VASP 6.6.1 was used with r2SCAN+rVV10 to calculate effective electron mass and band gap. The calculations cover 14 crystals that contain lead. The table below gives the results. The calculations start from structures that had already been relaxed with PBE.

```
crystal	structure	electron mass (mₑ)	band gap (eV)
HgPbS2	R-3m	0.19	0.3
ZnPbS2	R-3m	0.22	0.4
SnPb4SeS4	I4mm	0.24	0.5
CdPb3Te3S	Pmm2	0.45	0.6
CdPbTe2	P3m1	0.33	1.0
CdPbSe2	P3m1	0.36	1.2
TaPb2BiO6	Amm2	0.57	2.0
TiSnPb2O6	Amm2	0.47	2.1
ZrTiPb2O6	P4mm	0.97	2.2
ScPb2BiO6	Fm-3m	0.45	2.3
Ba2ZrPbO6	Fm-3m	0.37	2.4
TiSnPb2O6	Fm-3m	0.31	3.0
Sc2ZrPbO6	Pmn2_1	5.23	3.5
Cs2SrPbF6	Fm-3m	0.94	5.3
```

The effective electron mass ranges from 0.19 mₑ for HgPbS2 to 5.23 mₑ for Sc2ZrPbO6. As a rule, the effective electron mass is larger in crystals whose band gap is larger. TiSnPb2O6 (Fm-3m) and TaPb2BiO6 are an example of an exception. Although the band gap of TiSnPb2O6 (Fm-3m) is larger, at 3.0 eV against 2.0 eV, its effective electron mass is smaller, at 0.31 mₑ against 0.57 mₑ. Calculations of this kind do not establish that a crystal can be made. Some of the crystals here exist only on paper.